Computed mean nearest-neighbour distances of crystals of space group P-6m2

Using Quantum ESPRESSO 7.5 with rev-vdW-DF2, we calculated the mean nearest-neighbour distances of 8 crystals of space group P-6m2, and the results are collected in the table. Values of mean atomic mass follow from the formula alone.

| crystal | mean atomic mass (u) | mean nearest-neighbour distance (Å) |
|---|---|---|
| ReWTe2Se2 | 130.5 | 2.63 |
| MoSnTe2S2 | 89.0 | 2.69 |
| ReWS4 | 83.0 | 2.41 |
| Ga2PN | 46.1 | 2.11 |
| InBN2 | 38.4 | 1.88 |
| B3SbN2 | 30.4 | 1.81 |
| B3AsN2 | 22.6 | 1.68 |
| B3PN2 | 15.2 | 1.62 |

Among all entries, MoSnTe2S2 shows the largest mean nearest-neighbour distance (2.69 Å) and B3PN2 the smallest (1.62 Å). Across the table, mean atomic mass mostly increases along with mean nearest-neighbour distance, so a larger mean nearest-neighbour distance tends to mean a higher mean atomic mass. MoSnTe2S2 and ReWTe2Se2 run against this tendency: MoSnTe2S2 has the larger mean nearest-neighbour distance of the two (2.69 Å against 2.63 Å), yet its mean atomic mass is lower (89.0 u against 130.5 u). For B3PN2 1.62 Å, B3AsN2 1.68 Å, B3SbN2 1.81 Å, where one element moves down its group, the mean nearest-neighbour distance goes up at every step.